Computed density and mean nearest-neighbour distance for a set of crystals of space group P-62m

Listed below are the density and mean nearest-neighbour distance of 11 crystals of space group P-62m, as obtained from calculations at the PET-MAD-S 1.6+D3(BJ) level with UPET. The mean atomic mass is determined by the formula of each crystal and is therefore independent of the calculations.

| crystal | density (g/cm³) | mean atomic mass (u) | mean nearest-neighbour distance (Å) |
|---|---|---|---|
| Ba2H3Se6N | 4.5 | 63.8 | 1.902 |
| K5NaS3 | 1.9 | 35.0 | 2.941 |
| CaAgP | 5.1 | 59.6 | 2.742 |
| K5LiS3 | 1.8 | 33.2 | 2.801 |
| BaI2 | 5.2 | 130.4 | 3.546 |
| CaLiP | 2.3 | 26.0 | 2.744 |
| Sr2H3Se6N | 4.3 | 55.5 | 1.882 |
| SrLi2HfGe2 | 5.9 | 70.9 | 2.736 |
| BaCl2 | 4.0 | 69.4 | 3.141 |
| AlB5N6 | 2.4 | 13.8 | 1.482 |
| K5CuS3 | 2.1 | 39.5 | 2.760 |

- The data suggest a general tendency: where the density is higher, the mean atomic mass is usually higher too.
- An exception is AlB5N6. Its density (2.4 g/cm³) is higher than that of K5NaS3 (1.9 g/cm³), yet its mean atomic mass, 13.8 u, is lower than the 35.0 u of K5NaS3.
- Of the two, K5NaS3 is less dense even though its atoms are heavier. The reason is the volume per atom, 31.0 Å³ for K5NaS3 and 9.6 Å³ for AlB5N6.
- The tendency is also not borne out by CaAgP and BaCl2. In this case the crystal with the higher density, CaAgP at 5.1 g/cm³ versus 4.0 g/cm³, has the lower mean atomic mass, 59.6 u against 69.4 u.
- The atoms of BaCl2 take up more room than those of CaAgP, at 28.9 Å³ against 19.4 Å³ per atom. This is why BaCl2 has the lower density although its atoms are heavier.
- Of all entries, SrLi2HfGe2 has the highest density and K5LiS3 the lowest density, at 5.9 g/cm³ and 1.8 g/cm³ respectively.
- The 3 crystals that contain sulfur have a mean density of 1.9 g/cm³, compared with 4.2 g/cm³ for the remaining ones.

Calculations of this type leave open whether all of these crystals can be made. Several of them exist only on paper.